The table lists density of states near the Fermi level and work function for 7 single layers. All values were calculated with PBEsol in PySCF.

| crystal | DOS within 0.2 eV of the Fermi level (states/eV per atom) | work function (eV) |
|---|---|---|
| LaNdCl4 | 0.44 | 4.11 |
| LaNdBr4 | 0.44 | 4.19 |
| LaTe3 | 0.25 | 5.24 |
| TaSe2 | 0.78 | 5.43 |
| FeCl2 | 0.68 | 5.45 |
| NbSe2 | 0.85 | 5.58 |
| NiCuO4 | 0.40 | 7.75 |

Knowing the density of states near the Fermi level of a crystal here says little about its work function. For the density of states near the Fermi level, LaTe3 marks the low end of the table and NbSe2 the high end. The 3 crystals that contain lanthanum have a mean density of states near the Fermi level of 0.38 states/eV per atom. The others average 0.68 states/eV per atom.